**Shear modulus and elastic constant C33 of crystals of space group P6/mmm that contain hafnium**

Listed below are 13 crystals of space group P6/mmm that contain hafnium together with their shear modulus and elastic constant C33. These values were obtained from calculations with PET-OMAD-S performed in UPET.

```
crystal   shear modulus (GPa)  C33 (GPa)
HfTi3B8                232.64        399
Hf3TiB8                213.23        363
HfB2                   207.80        364
Hf3TaB8                205.73        347
Hf3NbB8                204.78        346
HfNbB4                 197.02        337
HfNb3B8                192.41        342
HfTa3B8                191.69        351
Hf3AlB8                178.56        350
HfAl3B8                116.89        393
HfBe5                  103.70        257
ZrHfBe10               101.23        257
Zr5Hf                   37.06        161
```

The elastic constant C33 ranged from 161 GPa for Zr5Hf to 399 GPa for HfTi3B8. The elastic constant C33 and the shear modulus tended to rise together: where the elastic constant C33 was higher, the shear modulus was usually higher as well. This did not hold for HfAl3B8 and Hf3TaB8. The elastic constant C33 of HfAl3B8, 393 GPa, exceeded that of Hf3TaB8, 347 GPa, but the shear modulus of HfAl3B8 was lower, at 116.89 GPa against 205.73 GPa. The 10 crystals that contain boron had a mean elastic constant C33 of 359 GPa, against 225 GPa for the others. A similar elastic constant C33 did not imply a similar shear modulus: HfTi3B8 and HfAl3B8, with 399 GPa and 393 GPa, had a shear modulus of 232.64 GPa and 116.89 GPa respectively.